This table holds the effective electron mass, longitudinal speed of sound and mean nearest-neighbour distance of 19 crystals of four elements, calculated with r2SCAN+rVV10 in the unnamed code.

| crystal | structure | electron mass (mₑ) | longitudinal speed of sound (km/s) | mean nearest-neighbour distance (Å) |
|---|---|---|---|---|
| RbPb2AsBr2 | P-6m2 | 0.167 | 2.85 | 3.17 |
| TaAlPb2O6 | Fm-3m | 0.278 | 5.81 | 2.10 |
| SrBiSbO6 | P312 | 0.456 | 4.95 | 2.07 |
| In6SbAs2P3 | P31m | 0.041 | 4.37 | 2.59 |
| ScAlGa2O6 | P-6m2 | 0.302 | 7.60 | 1.95 |
| HfAl2SnO6 | P4/mmm | 0.533 | 7.32 | 1.97 |
| Y2ScAlO6 | P-6m2 | 0.877 | 7.88 | 2.01 |
| AlGaSbAs | R3m | 0.228 | 4.97 | 2.50 |
| Ca4SnPbO8 | P2/m | 0.437 | 6.28 | 2.18 |
| AlGaCu2O4 | P-3m1 | 0.574 | 7.04 | 1.87 |
| Ba2ZrGeO6 | Amm2 | 0.375 | 6.10 | 2.08 |
| MgHf2ZnO6 | R3 | 0.440 | 5.76 | 2.03 |
| MgZnCd2O4 | Amm2 | 0.198 | 5.09 | 2.01 |
| MgSiAsP | I2_12_12_1 | 0.341 | 6.29 | 2.35 |
| Ba2TiPbO6 | Fm-3m | 0.374 | 6.13 | 2.17 |
| MgZnGe2O6 | R3 | 0.302 | 7.48 | 1.89 |
| Ba2TiPbO6 | P4mm | 0.419 | 5.76 | 2.14 |
| ScAlCu2O4 | P-3m1 | 0.635 | 7.13 | 1.88 |
| HfAl2PbO6 | P4/mmm | 0.546 | 6.76 | 1.98 |

The longitudinal speed of sound ranges from 2.85 km/s for RbPb2AsBr2 to 7.88 km/s for Y2ScAlO6. On the whole, the mean nearest-neighbour distance is smaller where the longitudinal speed of sound is higher. An exception is MgSiAsP: its longitudinal speed of sound is higher than that of MgZnCd2O4 (6.29 km/s against 5.09 km/s), yet its mean nearest-neighbour distance is larger (2.35 Å against 2.01 Å). Likewise, Y2ScAlO6 does not follow the trend when set against AlGaCu2O4: with 7.88 km/s its longitudinal speed of sound is higher than the 7.04 km/s of AlGaCu2O4, and still its mean nearest-neighbour distance is larger (2.01 Å vs. 1.87 Å). Taking only the 4 crystals that contain arsenic, I get a mean longitudinal speed of sound of 4.62 km/s, against 6.47 km/s for all other entries.